Here we give calculated degree of spin polarisation near the Fermi level, formation energy and density of states near the Fermi level for 9 crystals that contain chromium. All values come from PBE runs in VASP 6.6.1. As with all such calculations, it remains open whether all of these crystals can be made. Several exist only on paper.

```
crystal      structure  degree of spin polarisation (%)  formation energy (eV/atom)  DOS within 0.2 eV of the Fermi level (states/eV per atom)
CrNiPdPt          Cmmm                            44.58                      -0.004                                                       1.21
BaCr2Bi2O       P4/mmm                            78.81                      -0.553                                                       0.68
CrP        zinc blende                             3.37                       0.050                                                       0.58
CrWN2             Imm2                            38.95                      -0.372                                                       0.57
CrGa4             Immm                             7.90                       0.143                                                       0.54
La2CrFeO6        Fm-3m                            23.11                      -2.528                                                       0.53
TiCrS3             R3c                            81.82                      -1.012                                                       0.41
TiCr2Ge6          C222                             9.79                      -0.067                                                       0.38
CrO2          P4_2/mnm                           100.00                      -1.921                                                       0.24
```

In this set, the formation energy is highest for CrGa4 (0.143 eV/atom) and lowest for La2CrFeO6 (-2.528 eV/atom). Broadly, a higher degree of spin polarisation near the Fermi level goes with a lower formation energy in this set. Despite a degree of spin polarisation near the Fermi level of 78.81 %, higher than the 23.11 % of La2CrFeO6, BaCr2Bi2O has a formation energy of -0.553 eV/atom, which is higher than the -2.528 eV/atom of La2CrFeO6.